### Calculated formation energy, bulk modulus and volume per atom for crystals that contain antimony

The table lists the formation energy, bulk modulus and volume per atom of 12 crystals that contain antimony, calculated with PBE in VASP. PBE usually gives volumes slightly larger than measured, and so densities slightly too low. The results say nothing about whether each crystal can be made. Some of them have been described only on paper.

| crystal | structure | formation energy (eV/atom) | bulk modulus (GPa) | volume per atom (Å³) |
|---|---|---|---|---|
| Ba2LaSbO6 | Fm-3m | -2.6125 | 118.6 | 16.7 |
| Ba2BiSbO6 | Fm-3m | -2.0274 | 119.0 | 16.3 |
| Ca2Sb | I4/mmm | -0.8855 | 34.8 | 32.0 |
| Zr2Co2SbP | R3m | -0.8351 | 147.5 | 17.2 |
| SrCuSb | half-Heusler | -0.5464 | 45.9 | 26.4 |
| Al3In2SbAs4 | R3m | -0.3018 | 54.8 | 27.2 |
| Ga4SbAsP2 | Cm | -0.2848 | 61.9 | 23.7 |
| Al2In3SbAs4 | R3m | -0.2463 | 50.8 | 28.4 |
| In6SbAs2P3 | P31m | -0.1865 | 50.5 | 29.1 |
| Ga3InSb4 | Pm | -0.1293 | 42.1 | 31.6 |
| InNi4Sb | P-6m2 | -0.0959 | 143.7 | 14.1 |
| BiSb | P2_1/m | 0.0070 | 31.7 | 34.8 |

Crystals with a higher bulk modulus mostly have a smaller volume per atom. An exception is Zr2Co2SbP, whose bulk modulus of 147.5 GPa is higher than that of Ba2BiSbO6 (119.0 GPa), while its volume per atom, 17.2 Å³, is larger than that of Ba2BiSbO6, 16.3 Å³. The bulk modulus ranges from 31.7 GPa for BiSb to 147.5 GPa for Zr2Co2SbP.